### Crystals of space group Cmc2_1: volume per atom, formation energy and band gap

For this report I calculated the volume per atom, formation energy and band gap of 15 crystals of space group Cmc2_1, using PBE in SIESTA 5.4.2, and the results are gathered in the table below. The mean atomic mass was not calculated but simply worked out from each formula.

| crystal | volume per atom (Å³) | formation energy (eV/atom) | mean atomic mass (u) | band gap (eV) |
|---|---|---|---|---|
| Sc2HfO5 | 13.7 | -3.6169 | 43.5 | 4.58 |
| ScTaO4 | 13.0 | -3.2223 | 48.3 | 3.44 |
| BaNiF4 | 15.1 | -2.9638 | 45.3 | 0.94 |
| TiTaO4 | 12.6 | -2.8570 | 48.8 | 0.00 |
| Na2SiO3 | 13.3 | -2.3386 | 20.3 | 3.86 |
| LaAsO4 | 13.1 | -2.1077 | 46.3 | 1.64 |
| CoPt3Si4 | 14.6 | -0.6163 | 94.6 | 0.00 |
| NiPt3Si4 | 14.7 | -0.6016 | 94.5 | 0.00 |
| Pt4Si3Ge | 15.9 | -0.6014 | 117.2 | 0.00 |
| B3P2N | 9.7 | -0.4977 | 18.1 | 1.76 |
| Pd4Si3Ge | 15.6 | -0.4910 | 72.8 | 0.00 |
| Ni4Si3Ge | 12.6 | -0.4232 | 49.0 | 0.00 |
| PdPt2Te3 | 22.7 | -0.1511 | 146.6 | 0.00 |
| PdPt2S3 | 18.4 | -0.1424 | 98.8 | 0.00 |
| PdPt2Se3 | 19.7 | -0.0690 | 122.2 | 0.00 |

The volume per atom is largest for PdPt2Te3, at 22.7 Å³, and smallest for B3P2N, at 9.7 Å³. The data suggest that the volume per atom tends to increase with the mean atomic mass, even if not every crystal follows this. Ni4Si3Ge and Sc2HfO5 are a case where the tendency fails, since Ni4Si3Ge has the higher mean atomic mass (49.0 u compared with 43.5 u) but a volume per atom that is smaller (12.6 Å³ compared with 13.7 Å³). If the table is split into the 4 crystals that contain palladium and the remainder, the mean volume per atom is 19.1 Å³ for the first group and 13.5 Å³ for the second.